Table of density of states near the Fermi level and formation energy for crystals that contain lanthanum

Calculated values of density of states near the Fermi level and formation energy for 10 crystals that contain lanthanum follow. Method: r2SCAN, program: VASP. The mean atomic mass is derived from the composition alone, not from the calculations.

```
crystal       structure  DOS within 0.2 eV of the Fermi level (states/eV per atom)  formation energy (eV/atom)  mean atomic mass (u)
LaB6              Pm-3m                                                      0.124                      -0.631                 29.11
LaAlSi2           P-3m1                                                      0.290                      -0.567                 55.52
Li2LaIn         Heusler                                                      0.224                      -0.420                 66.90
LaAl2As2          P-3m1                                                      0.575                      -0.655                 68.54
La2YO2           I4/mmm                                                      1.014                      -2.318                 79.74
LaGe2            P6/mmm                                                      0.655                      -0.715                 94.72
LaCuAuGe2         I-4m2                                                      0.259                      -0.631                108.94
LaIr3B2          P6/mmm                                                      0.342                      -0.719                122.86
LaPtSn     half-Heusler                                                      1.861                      -1.027                150.90
LaAu2            P6/mmm                                                      0.741                      -0.904                177.62
```

The formation energy and the density of states near the Fermi level tend to move in opposite directions across the table. LaAlSi2 and LaB6 go against this: LaAlSi2 has the higher formation energy (-0.567 eV/atom against -0.631 eV/atom), yet its density of states near the Fermi level is higher, 0.290 states/eV per atom against 0.124 states/eV per atom. LaPtSn has the highest density of states near the Fermi level in the table, 1.861 states/eV per atom, and LaB6 the lowest, 0.124 states/eV per atom.